### Crystals of space group C2/m: calculated volume per atom and electronic permittivity

This table contains 7 crystals of space group C2/m. Their volume per atom and electronic permittivity were computed in the unnamed code with PBEsol.

| crystal | volume per atom (Å³) | electronic relative permittivity |
|---|---|---|
| Si3SnO8 | 8.828 | 3.79 |
| Sc2Ge2O7 | 12.420 | 3.89 |
| Lu2O3 | 12.739 | 4.56 |
| CrPb2O5 | 16.004 | 5.46 |
| La2YCu3O6 | 16.770 | 5.01 |
| Ba2Ag2O3 | 22.055 | 4.71 |
| AlGaHgSe2 | 26.518 | 7.84 |

Of all entries, AlGaHgSe2 has the largest volume per atom, at 26.518 Å³, while Si3SnO8 has the smallest, at 8.828 Å³. Where the volume per atom is larger, the electronic permittivity is mostly higher too. An exception is found in Ba2Ag2O3 and CrPb2O5: the volume per atom of Ba2Ag2O3 is larger (22.055 Å³ against 16.004 Å³), yet its electronic permittivity is lower (4.71 against 5.46).